## A table of maximum atomic spin moment and defect formation energy for point defects in crystals that contain gallium

The table lists the maximum atomic spin moment and defect formation energy of 6 point defects in crystals that contain gallium. All values were calculated with PBE in ABINIT.

```
crystal     crystal structure                                      defect  max. spin moment of an atom (μB)  defect formation energy (eV)
AlGaO3                    R3c                Ga vacancy, cell of 39 atoms                             0.381                         8.500
Al3GaO6                   R-3  Al vacancy (site 1 of 2), cell of 39 atoms                             0.308                        12.120
GaAlP2                   P3m1                Ga vacancy, cell of 35 atoms                             0.189                         4.365
Al3GaP4                 P-43m            P interstitial, cell of 33 atoms                             0.144                         3.282
Al5GaN6                    R3   N vacancy (site 4 of 4), cell of 47 atoms                             0.114                         5.195
Mg2Al3GaO8               C2/m  Al vacancy (4-fold site), cell of 27 atoms                             0.793                        11.886
```

The defect formation energy mostly goes up with the maximum atomic spin moment. The Ga vacancy in AlGaO3 and the Al vacancy in Al3GaO6 go against this. The Ga vacancy in AlGaO3 has the larger maximum atomic spin moment (0.381 μB against 0.308 μB), yet its defect formation energy is lower (8.500 eV against 12.120 eV). In the table, 3 crystals contain oxygen. Their mean defect formation energy is 10.835 eV, compared with 4.281 eV for the rest. The Al vacancy in Al3GaO6 has the highest defect formation energy in the table, at 12.120 eV. The P interstitial in Al3GaP4 has the lowest defect formation energy, at 3.282 eV.